Crystals that contain antimony: transverse speed of sound, longitudinal speed of sound and estimated Vickers hardness

The table lists the transverse speed of sound, longitudinal speed of sound and estimated Vickers hardness of 18 crystals that contain antimony, calculated with PBEsol in VASP.

```json
[
  {"crystal": "GaIn2Sb3", "structure": "Imm2", "transverse speed of sound (km/s)": 2.0, "longitudinal speed of sound (km/s)": 3.664, "estimated Vickers hardness (GPa)": 3.5},
  {"crystal": "GaIn2SbAs2", "structure": "I-4m2", "transverse speed of sound (km/s)": 2.2, "longitudinal speed of sound (km/s)": 3.968, "estimated Vickers hardness (GPa)": 3.9},
  {"crystal": "Al2GaInSb4", "structure": "I-42m", "transverse speed of sound (km/s)": 2.3, "longitudinal speed of sound (km/s)": 4.180, "estimated Vickers hardness (GPa)": 4.1},
  {"crystal": "AlIn3Sb2P2", "structure": "R3m", "transverse speed of sound (km/s)": 2.2, "longitudinal speed of sound (km/s)": 4.183, "estimated Vickers hardness (GPa)": 3.7},
  {"crystal": "AlGa2InSb3P", "structure": "Pm", "transverse speed of sound (km/s)": 2.3, "longitudinal speed of sound (km/s)": 4.232, "estimated Vickers hardness (GPa)": 4.1},
  {"crystal": "Al2GaInSb3As", "structure": "Pm", "transverse speed of sound (km/s)": 2.3, "longitudinal speed of sound (km/s)": 4.245, "estimated Vickers hardness (GPa)": 4.0},
  {"crystal": "Al2In2SbAs3", "structure": "Amm2", "transverse speed of sound (km/s)": 2.5, "longitudinal speed of sound (km/s)": 4.488, "estimated Vickers hardness (GPa)": 4.4},
  {"crystal": "Ga4SbAs2P", "structure": "I-42m", "transverse speed of sound (km/s)": 2.8, "longitudinal speed of sound (km/s)": 4.881, "estimated Vickers hardness (GPa)": 6.3},
  {"crystal": "Al3GaSb3P", "structure": "Cm", "transverse speed of sound (km/s)": 2.8, "longitudinal speed of sound (km/s)": 4.903, "estimated Vickers hardness (GPa)": 4.9},
  {"crystal": "Al3Sb2As", "structure": "P3m1", "transverse speed of sound (km/s)": 2.8, "longitudinal speed of sound (km/s)": 4.947, "estimated Vickers hardness (GPa)": 4.7},
  {"crystal": "Al3SbAs2", "structure": "Imm2", "transverse speed of sound (km/s)": 3.0, "longitudinal speed of sound (km/s)": 5.348, "estimated Vickers hardness (GPa)": 5.3},
  {"crystal": "Al4Sb2AsP", "structure": "Cm", "transverse speed of sound (km/s)": 3.0, "longitudinal speed of sound (km/s)": 5.377, "estimated Vickers hardness (GPa)": 5.1},
  {"crystal": "Al4SbAs3", "structure": "Pmm2", "transverse speed of sound (km/s)": 3.1, "longitudinal speed of sound (km/s)": 5.447, "estimated Vickers hardness (GPa)": 5.5},
  {"crystal": "AlGa2SbP2", "structure": "I-4m2", "transverse speed of sound (km/s)": 3.1, "longitudinal speed of sound (km/s)": 5.461, "estimated Vickers hardness (GPa)": 6.2},
  {"crystal": "Al6Sb2As3P", "structure": "C2", "transverse speed of sound (km/s)": 3.1, "longitudinal speed of sound (km/s)": 5.530, "estimated Vickers hardness (GPa)": 5.4},
  {"crystal": "Al4SbAs2P", "structure": "Cm", "transverse speed of sound (km/s)": 3.2, "longitudinal speed of sound (km/s)": 5.761, "estimated Vickers hardness (GPa)": 5.6},
  {"crystal": "AlB2Sb2As", "structure": "P3m1", "transverse speed of sound (km/s)": 3.4, "longitudinal speed of sound (km/s)": 5.763, "estimated Vickers hardness (GPa)": 9.3},
  {"crystal": "B4SbP3", "structure": "Amm2", "transverse speed of sound (km/s)": 5.6, "longitudinal speed of sound (km/s)": 8.835, "estimated Vickers hardness (GPa)": 19.6}
]
```

Of all entries, B4SbP3 has the highest longitudinal speed of sound, at 8.835 km/s, and GaIn2Sb3 the lowest, at 3.664 km/s. Crystals with a higher transverse speed of sound mostly have a higher longitudinal speed of sound as well. Compare Al2GaInSb4 with AlIn3Sb2P2: transverse speed of sound 2.3 km/s against 2.2 km/s, longitudinal speed of sound 4.180 km/s against 4.183 km/s. The transverse speed of sound of Al2GaInSb4 is higher, yet its longitudinal speed of sound is lower. The mean longitudinal speed of sound is 4.137 km/s among the 7 crystals that contain indium and 5.659 km/s among the rest.